The table below lists the substitution energy and change in volume per atom of 8 point defects in crystals that contain indium, all calculated with MACE-MPA-0 in MACE.

```json
[
  {"crystal": "In2Si2O7", "crystal structure": "C2/m", "defect": "Ge-doped, cell of 33 atoms", "substitution energy (eV)": 1.00, "change in volume (%)": -2.6},
  {"crystal": "AlIn5Sb6", "crystal structure": "Cm", "defect": "Si-doped, cell of 24 atoms", "substitution energy (eV)": 1.04, "change in volume (%)": -1.6},
  {"crystal": "InSb", "crystal structure": "zinc blende", "defect": "Ta-doped, cell of 32 atoms", "substitution energy (eV)": 2.35, "change in volume (%)": -0.7},
  {"crystal": "ScInN2", "crystal structure": "R-3m", "defect": "Zr-doped, +1.6% biaxial strain in the (0001) plane, cell of 28 atoms", "substitution energy (eV)": -3.87, "change in volume (%)": -0.1},
  {"crystal": "InS", "crystal structure": "Pnnm", "defect": "Sn-doped, cell of 32 atoms", "substitution energy (eV)": 0.31, "change in volume (%)": 0.7},
  {"crystal": "GaInN2", "crystal structure": "P3m1", "defect": "Zn-doped, cell of 36 atoms", "substitution energy (eV)": 1.12, "change in volume (%)": 1.0},
  {"crystal": "InAlN2", "crystal structure": "Cm", "defect": "Pb-doped, cell of 36 atoms", "substitution energy (eV)": 4.68, "change in volume (%)": 3.5},
  {"crystal": "InCuSe2", "crystal structure": "I-42d", "defect": "Ca-doped, cell of 32 atoms", "substitution energy (eV)": -2.11, "change in volume (%)": 3.5}
]
```

We see no clear connection between the substitution energy and the change in volume per atom here. Defects are treated as neutral throughout, and their energies are for atoms exchanged with the pure elements.